The mean nearest-neighbour distance and density of crystals of three elements from calculations

In this section we compare 13 crystals of three elements. With PBE in VASP, we calculate their mean nearest-neighbour distance and density, which the table lists.

```
crystal      structure  mean nearest-neighbour distance (Å)  density (g/cm³)
CdAgSb    half-Heusler                               2.8960            7.595
MnFe2Pd3        P4/mmm                               2.6892            9.456
ZrSnSe4          P-4m2                               2.6867            5.633
NbFeSb    half-Heusler                               2.5780            8.514
ZrHfS4          P2_1/m                               2.5683            5.404
BePbS2            R-3m                               2.5529            6.185
Ga3Sb2P         C222_1                               2.5017            5.047
ZrNiP2          P4/nmm                               2.4645            6.024
AlGa2P3         Cmc2_1                               2.3791            3.442
MgAg3C           Pm-3m                               2.3555            7.258
Mg2Zn3O5           R3m                               1.9937            4.383
Mg7SiN6           Ibam                               1.9871            2.891
AlGa5N6           P3m1                               1.9504            5.493
```

Most crystals follow one pattern here: the larger the mean nearest-neighbour distance, the higher the density. Compared with MgAg3C, ZrHfS4 goes against the trend. It has a larger mean nearest-neighbour distance, 2.5683 Å instead of 2.3555 Å, and still its density of 5.404 g/cm³ is lower than the 7.258 g/cm³ of MgAg3C. AlGa2P3 and AlGa5N6 also break the trend. The mean nearest-neighbour distance of AlGa2P3 is larger (2.3791 Å versus 1.9504 Å), yet AlGa2P3 has a lower density, 3.442 g/cm³ against 5.493 g/cm³.